### Calculated density of states near the Fermi level and work function for films that contain nitrogen

For 9 films that contain nitrogen I calculated the density of states near the Fermi level and work function with PBEsol, using SIESTA. The results are in the table. Structure relaxation was done earlier, with PBE.

| crystal | crystal structure | film | DOS within 0.2 eV of the Fermi level (states/eV per atom) | work function (eV) |
|---|---|---|---|---|
| ScBN2(001) | C2/m | 14.6 Å | 0.14 | 4.425 |
| ZrHf2CN2(001) | I4/mmm | 6.9 Å | 0.24 | 2.446 |
| ZrTi2N3(001) | Immm | 13.9 Å | 0.38 | 3.221 |
| Ti3CN2(10-10) | P-3m1 | 7.9 Å | 0.41 | 3.578 |
| LaNiBN(100) | P4/nmm | 3.8 Å | 0.55 | 2.260 |
| Zr2TiNbN4(010) | C2/m | 4.7 Å | 0.56 | 2.943 |
| MoN(11-20) | P6_3/mmc | 5.7 Å | 0.58 | 4.009 |
| HfTiN2(11-20) | P-6m2 | 7.6 Å | 0.61 | 3.328 |
| TiTaN(100) | Cmmm | 3.5 Å | 0.78 | 3.206 |

In this set, knowing the work function of a crystal tells me little about its density of states near the Fermi level. The 3 crystals that contain zirconium have a mean work function of 2.870 eV, the others one of 3.468 eV.